# Crystals that contain sulfur: mean nearest-neighbour distance, density of states near the Fermi level and shear modulus

Calculations with PBE+D3(BJ) in the unnamed code gave the mean nearest-neighbour distance, density of states near the Fermi level and shear modulus of 14 crystals that contain sulfur, which are listed in the table. Mean atomic masses were taken from the formulas, not from the calculations.

| crystal | structure | mean nearest-neighbour distance (Å) | DOS within 0.2 eV of the Fermi level (states/eV per atom) | mean atomic mass (u) | shear modulus (GPa) |
|---|---|---|---|---|---|
| In4Te3S3 | P2/m | 2.6893 | 0.19 | 94 | 17.7 |
| ScInGeS | P3m1 | 2.5906 | 0.21 | 66 | 20.8 |
| ReTeS | P-6m2 | 2.5533 | 0.87 | 115 | 21.6 |
| NbWTe2S2 | P3m1 | 2.5479 | 0.64 | 99 | 20.3 |
| TiSnSe3S | Pm | 2.5426 | 0.27 | 73 | 16.9 |
| Ge2Se3S | P3m1 | 2.5261 | 0.21 | 69 | 20.3 |
| HfTaSeS3 | P3m1 | 2.5232 | 0.37 | 89 | 32.8 |
| TaWSe3S | P3m1 | 2.5203 | 0.44 | 106 | 36.4 |
| TaMoSe2S2 | P-6m2 | 2.4957 | 0.45 | 83 | 35.5 |
| NbWSe2S2 | Cm | 2.4611 | 0.49 | 83 | 41.9 |
| Ti2SeS3 | P3m1 | 2.4293 | 0.22 | 45 | 33.0 |
| TaWS4 | Cm | 2.4222 | 0.40 | 82 | 43.6 |
| IrS2 | P6_3/mmc | 2.3968 | 0.80 | 85 | 25.5 |
| VS2 | CdI2 type | 2.3320 | 0.68 | 38 | 44.6 |

Where the mean nearest-neighbour distance was larger, the shear modulus was mostly lower. An example that did not follow was TaWSe3S against IrS2. The mean nearest-neighbour distance was 2.5203 Å for TaWSe3S and 2.3968 Å for IrS2, yet the shear modulus of TaWSe3S (36.4 GPa) was higher than that of IrS2 (25.5 GPa). At the two ends of the range of shear modulus stood VS2 with 44.6 GPa and TiSnSe3S with 16.9 GPa. The mean shear modulus was 19.9 GPa for the 3 crystals that contain tellurium and 31.9 GPa for the rest.